Table of density and mean nearest-neighbour distance for crystals that contain arsenic

Here are 10 crystals that contain arsenic. The columns show density and mean nearest-neighbour distance. These are calculated values. The method is PET-MAD-S 1.6, and the program is UPET. The mean atomic mass is known from the formula alone. The calculations do not produce it.

```
crystal              mean atomic mass (u)  density (g/cm³)  mean nearest-neighbour distance (Å)
Al3InAsN3 (P3m1)                    39.09            4.587                                1.992
Al2Ga3As5 (Imm2)                    63.77            4.632                                2.455
V3Si4As2 (C222)                     46.11            5.806                                2.476
Al4InSb2As3 (Cm)                    69.10            4.323                                2.522
TaNbAs2P2 (Cm)                      80.94            7.851                                2.522
In8AsP7 (R3)                        75.64            5.233                                2.541
InWAs3 (R-3c)                      104.69            7.952                                2.543
Mg3SbAs (Pmm2)                      53.92            3.401                                2.719
BiAs (wurtzite)                    141.95            6.978                                2.747
Cs2CuAsBr6 (P4/mmm)                 88.37            4.743                                2.852
```

Cs2CuAsBr6 has the largest mean nearest-neighbour distance in the table, at 2.852 Å. Al3InAsN3 has the smallest, at 1.992 Å. There is a trend here. Where the mean nearest-neighbour distance is larger, the mean atomic mass is mostly higher as well. Not every pair fits. Mg3SbAs has the larger mean nearest-neighbour distance, 2.719 Å compared with 2.522 Å for TaNbAs2P2. Its mean atomic mass, 53.92 u, is lower than the 80.94 u of TaNbAs2P2. Mg3SbAs and BiAs have nearly the same mean nearest-neighbour distance: 2.719 Å and 2.747 Å. Their mean atomic mass differs clearly: 53.92 u and 141.95 u.